## Computed outward shift of the neighbours, defect formation energy and maximum shift of a host atom of point defects in crystals that contain tellurium

Listed here are 11 point defects in crystals that contain tellurium with their outward shift of the neighbours, defect formation energy and maximum shift of a host atom. These are calculated values, obtained with rev-vdW-DF2 in VASP, not measurements.

| crystal | crystal structure | defect | mean outward shift of neighbours (Å) | defect formation energy (eV) | max. shift of a host atom (Å) |
|---|---|---|---|---|---|
| NiTe2 | CdI2 type | Ni-on-Te antisite, cell of 27 atoms | -0.145 | 1.3 | 0.373 |
| WMoTeSe3 | P3m1 | W vacancy, cell of 23 atoms | -0.001 | 3.0 | 0.356 |
| Mo4TeSe4S3 | P3m1 | S vacancy (site 1 of 3), cell of 35 atoms | 0.032 | 3.4 | 0.142 |
| FeTe | P4/nmm | Fe vacancy, cell of 31 atoms | -0.040 | 0.5 | 0.109 |
| Sb2TeSe2 | R3m | Sb vacancy (next to 3 Se and 3 Te), cell of 34 atoms | -0.027 | 1.9 | 0.123 |
| GeSb2Te4 | R3m | Sb-on-Ge antisite, cell of 28 atoms | 0.098 | 0.4 | 0.129 |
| WMo3Te8 | Imm2 | Te vacancy (site 1 of 4), cell of 23 atoms | -0.080 | 2.9 | 0.100 |
| GeBi3SbTe7 | P3m1 | Te-on-Bi antisite (site 1 of 3), cell of 36 atoms | -0.037 | 1.2 | 0.072 |
| TiMoTe4 | P-6m2 | Te-on-Ti antisite, cell of 24 atoms | 0.240 | 2.9 | 0.355 |
| GaGe2SbTe5 | P3m1 | Sb-on-Te antisite (next to 3 Ga), cell of 36 atoms | 0.008 | 0.6 | 0.114 |
| Ge2As2Te5 | P-3m1 | Ge vacancy, cell of 35 atoms | -0.028 | 0.4 | 0.364 |

The maximum shift of a host atom does not follow the outward shift of the neighbours in any clear way across the crystals listed. Among these crystals the outward shift of the neighbours is largest for the Te-on-Ti antisite in TiMoTe4 and smallest for the Ni-on-Te antisite in NiTe2, with values of 0.240 Å and -0.145 Å.

Defect energies in this table are for neutral defects, with atoms exchanged with the pure elements.